For 18 crystals that contain germanium, the table gives the volume per atom, elastic constant C13 and elastic constant C44, all calculated in VASP 6.6.1 at the PBE level.

```
crystal     structure  volume per atom (Å³)  C13 (GPa)  C44 (GPa)
GeSe2           I-42d                29.587      14.82      15.60
AlGeAsSe       P4/mmm                20.354      17.43      36.28
Li2AlGaGe2        R3m                18.192      19.70      42.22
Si3GeSn2         P3m1                25.885      26.94      36.22
Ge2SnPb         P-4m2                31.696      29.77      28.77
Si4GeSn          P3m1                23.299      30.31      43.76
Si5Ge            P3m1                20.909      35.36      54.94
MgTiGeSnO6         R3                12.114      44.38      44.47
MgZnSiGeO6         R3                 9.678      66.83      47.31
ZnGeN2            R3m                11.981      69.53      67.26
MgGeO3            R-3                10.075      75.27      79.17
MgZnGe2O6          R3                10.216      76.18      49.30
ZrGeN2           R-3m                13.106      77.23      72.14
Mg2HfGeO6          R3                10.847      82.13      77.94
Mg2TiGeO6          R3                10.300      82.60      74.75
Ru4SiGe3           R3                14.305     101.51      71.94
GeSnO4         I4_1/a                10.816     102.94      23.83
Ru4Si3Ge           R3                13.621     112.76      86.78
```

The highest elastic constant C13 in the table belongs to Ru4Si3Ge, at 112.76 GPa, and the lowest elastic constant C13 belongs to GeSe2, at 14.82 GPa. In most cases, the crystals with a higher elastic constant C13 also show a higher elastic constant C44. GeSnO4 doesn't follow this tendency: its elastic constant C13 is higher than that of Si5Ge (102.94 GPa against 35.36 GPa), yet its elastic constant C44 is lower (23.83 GPa against 54.94 GPa). The elastic constant C13 hardly tells MgGeO3 and MgZnGe2O6 apart (75.27 GPa against 76.18 GPa). The elastic constant C44 does, with 79.17 GPa against 49.30 GPa.